Crystals of space group P3m1 that contain phosphorus compared by shear modulus and volume per atom

Tabulated are calculated shear modulus and volume per atom (MACE-MPA-0, MACE) for 10 crystals of space group P3m1 that contain phosphorus. Mean atomic masses derive from the chemical formulas, not from the calculations.

| crystal | mean atomic mass (u) | shear modulus (GPa) | volume per atom (Å³) |
|---|---|---|---|
| GaB2P3 | 31 | 46.22 | 14.22 |
| Al3SbP2 | 44 | 34.25 | 23.23 |
| AlGa4InP6 | 51 | 39.68 | 21.89 |
| AlGaInP3 | 51 | 38.11 | 22.70 |
| Al2In4Sb3P3 | 81 | 22.18 | 29.11 |
| In3SbP2 | 88 | 20.36 | 29.60 |
| Ga3SbP2 | 65 | 32.18 | 23.62 |
| Ga2InAsP2 | 65 | 33.97 | 23.77 |
| GaB2As2P | 45 | 50.07 | 15.88 |
| Al3GaIn4P8 | 54 | 36.20 | 23.58 |

The shear modulus ranges from 20.36 GPa for In3SbP2 to 50.07 GPa for GaB2As2P. Where the volume per atom is larger, the shear modulus is usually lower. The trend does not hold for Ga2InAsP2 and Ga3SbP2: with a larger volume per atom (23.77 Å³ against 23.62 Å³), Ga2InAsP2 has a higher shear modulus (33.97 GPa against 32.18 GPa). Crystals that contain gallium (7 in total) average 39.49 GPa in shear modulus, the others 25.60 GPa. The shear modulus drops monotonically down the group (Al3SbP2 34.25 GPa, Ga3SbP2 32.18 GPa, In3SbP2 20.36 GPa).